## Results for single layers that contain sulfur: mean nearest-neighbour distance and band gap

This page collects calculated mean nearest-neighbour distance and band gap for 10 single layers that contain sulfur. The calculations used PBE+D3(BJ) as implemented in GPAW.

```
crystal     mean nearest-neighbour distance (Å)  band gap (eV)
NbWMoS6                                  2.4151           0.00
Ta2PdSe3S3                               2.4558           0.00
Ti2Sn3S10                                2.4697           0.89
VSnS4                                    2.4194           0.00
Al2CuS4                                  2.2557           0.00
TiSnSe2S2                                2.5057           0.00
ReMo2SeS5                                2.4053           0.00
Hf3Te3Se2S                               2.6943           0.00
Hf2TeSeS2                                2.6177           0.00
Pt4Te2Se5S                               2.5340           0.00
```

The largest mean nearest-neighbour distance in the table belongs to Hf3Te3Se2S (2.6943 Å), the smallest to Al2CuS4 (2.2557 Å). Knowing the band gap of a crystal in this table says little about its mean nearest-neighbour distance.